Here are surface energy, work function and density of states near the Fermi level for 7 films with (001) faces. The calculations used PBE and were carried out in ABINIT.

```
crystal       crystal structure    film  surface energy (J/m²)  work function (eV)  DOS within 0.2 eV of the Fermi level (states/eV per atom)
ZrN(001)              rock salt   9.2 Å                   1.40               2.183                                                      0.450
ZrC(001)              rock salt   4.7 Å                   1.65               3.132                                                      0.101
AlCo2Bi(001)               P2_1  10.0 Å                   0.76               4.055                                                      1.723
MoSi2(001)               I4/mmm  11.8 Å                   2.31               4.468                                                      0.359
WSi2(001)                I4/mmm   3.9 Å                   2.38               4.511                                                      1.111
MoO2(001)              P4_2/mnm   6.4 Å                   0.98               4.644                                                      0.313
VO2(001)               P4_2/mnm   4.3 Å                   1.43               4.919                                                      0.354
```

The surface energy ranges from 0.76 J/m² for AlCo2Bi(001) to 2.38 J/m² for WSi2(001). No clear trend links density of states near the Fermi level and surface energy in these data.